Volume per atom, net spin moment per atom and band gap on the k-point mesh of crystals that contain manganese

We ran PBE+U calculations in VASP 6.6.1 on 10 crystals that contain manganese, and what you see in the table are the resulting volume per atom, net spin moment per atom and band gap on the k-point mesh. Zero stands for any gap under 0.1 eV.

| crystal | volume per atom (Å³) | net moment per atom (μB) | gap on the k-point mesh (eV) |
|---|---|---|---|
| K3Mn2BiO6 (Fddd) | 15.0 | 0.0 | 0.6 |
| BaMnGe2O7 (Cmcm) | 15.0 | 0.0 | 0.8 |
| Mn2GaBiO5 (P6_3/mmc) | 14.2 | 0.0 | 0.9 |
| Mn4Ag3O8 (Pmmn) | 13.7 | 1.0 | 0.0 |
| K2LiMnF6 (I4/mmm) | 13.6 | 0.0 | 1.5 |
| Ba3Ti2MnO9 (P6_3/mmc) | 13.2 | 0.2 | 1.3 |
| Ca2MnReO6 (P2_1/c) | 12.3 | 0.4 | 0.0 |
| NaMn3Fe2O8 (R3m) | 11.5 | 0.9 | 0.2 |
| NaMnNiO4 (Imma) | 11.3 | 0.6 | 0.0 |
| LiMn3Zn2O8 (C2/c) | 10.5 | 0.7 | 0.4 |

There's a tendency here in the other direction. Where the net spin moment per atom is larger, the band gap on the k-point mesh is usually smaller. Against the trend, Ba3Ti2MnO9 has a larger net spin moment per atom than K3Mn2BiO6, 0.2 μB against 0.0 μB, and a band gap on the k-point mesh that is larger, 1.3 eV against 0.6 eV.